In this section we turn to 7 crystals that contain cadmium, whose net spin moments per atom were calculated with HSEsol using VASP 6.6.1 and are set out in the table below. The crystal structures used here had been relaxed beforehand with PBEsol. Unlike the other columns, the mean atomic mass requires no calculation of this kind, since it is fixed by the formula alone.

```
crystal	mean atomic mass (u)	net moment per atom (μB)
MgCdCu2O4 (Pm)	40.98	0.2
CdCoO2 (P-4m2)	50.84	0.8
MnCdSeS (Cm)	69.59	0.0
V2CdSe4 (spinel)	75.74	0.6
Cr2CdSe4 (spinel)	76.04	0.9
MnCdTe2 (P-3m1)	105.64	1.2
MnCdTe2 (Cm)	105.64	0.0
```

In this table the net spin moment per atom does not follow the mean atomic mass in any evident manner.